Crystals that contain nitrogen: electronic permittivity and mean nearest-neighbour distance

Listed are 10 crystals that contain nitrogen with their electronic permittivity and mean nearest-neighbour distance, all computed at the PBE level in the unnamed plane-wave code.

```
crystal            electronic relative permittivity  mean nearest-neighbour distance (Å)
Sc3Al2N5 (C2/m)                                 8.6                               2.0897
Y2Al3In3N8 (Cmm2)                               6.7                               2.0517
Al3Ga2InN6 (P1)                                 5.5                               1.9305
GaN (rock salt)                                 8.5                               2.1341
Al3InN4 (Pm)                                    5.3                               1.9267
Ge3N4 (Fd-3m)                                   7.1                               1.9454
SnPN3 (Amm2)                                    5.1                               1.7355
Al5BN6 (P31m)                                   4.7                               1.7723
AlGa4N5 (I-4m2)                                 5.7                               1.9504
BC2N (P222_1)                                   5.7                               1.5548
```

The electronic permittivity is highest for Sc3Al2N5 and lowest for Al5BN6, at 8.6 and 4.7. A higher electronic permittivity tends to go with a larger mean nearest-neighbour distance. BC2N is an exception: its electronic permittivity is higher than that of Al3InN4 (5.7 against 5.3), yet its mean nearest-neighbour distance is smaller (1.5548 Å against 1.9267 Å).